# Crystals that contain barium: band gaps

The table below lists the band gaps of 14 crystals that contain barium, calculated with optB88-vdW in SIESTA. Before these calculations, the structures had been relaxed with PBE. The mean atomic mass is not a result of the calculations. It follows directly from the formula.

```
crystal              band gap (eV)  mean atomic mass (u)
Ba2LaTaO6 (C2/m)             3.560                    69
Ba3BAsO3 (P6_3/mmc)          1.657                    68
Ba2TaRuO6 (Fm-3m)            0.000                    65
BaWO4 (I4_1/a)               4.577                    64
BaLaGaO4 (I4mm)              3.141                    59
Ba2ZrSnO6 (P4/mmm)           1.717                    58
BaCaGa4P4 (P-3m1)            0.000                    58
Ba3HfTi2O9 (P4/mmm)          1.735                    55
Ba3Ti2SnO9 (P4/mmm)          1.752                    51
Ba2ZrTiO6 (P4mm)             1.777                    51
BaZnF4 (Cmc2_1)              4.827                    46
BaNiF4 (Cmc2_1)              0.908                    45
BaMnF4 (Cmc2_1)              2.014                    45
BaSrTi2O6 (R3m)              2.364                    42
```

The mean atomic mass does not follow the band gap in any clear way in this set.